### Calculated maximum gap near the Fermi level and maximum atomic spin moment of point defects in crystals that contain oxygen

I used GPAW with r2SCAN+D3(BJ) to calculate the maximum gap near the Fermi level and maximum atomic spin moment of 8 point defects in crystals that contain oxygen. The table collects the results. I had relaxed the crystal structures with PBEsol before these calculations.

```
crystal    crystal structure                                                                 defect  max. gap near the Fermi level (eV)  max. spin moment of an atom (μB)
SiO2                  P6_322                                       O interstitial, cell of 37 atoms                                 3.6                               1.1
BaO2                  I4/mmm                                                                  25% F                                 1.3                               0.5
Ga2O3                   C2/m                                                                 25% Hg                                 1.3                               0.3
LiAlO2                  R-3m  Pb-doped, −0.75% biaxial strain in the (0001) plane, cell of 28 atoms                                 3.2                               0.3
MgZnCd2O4                 Pm                             Cd vacancy (site 2 of 2), cell of 31 atoms                                 1.1                               0.2
Li2O            antifluorite                                             Zn-doped, cell of 24 atoms                                 3.8                               0.2
CsCuO2                  Cmcm                                                                 25% Zn                                 1.0                               0.2
Al3InO6                   R3                                             Cd-doped, cell of 40 atoms                                 3.9                               0.1
```

The maximum gap near the Fermi level and the maximum atomic spin moment do not appear to be related in any clear way here. The maximum gap near the Fermi level of Cd-doped Al3InO6, 3.9 eV, is the largest in the table, and that of CsCuO2 with 25% Zn, 1.0 eV, is the smallest.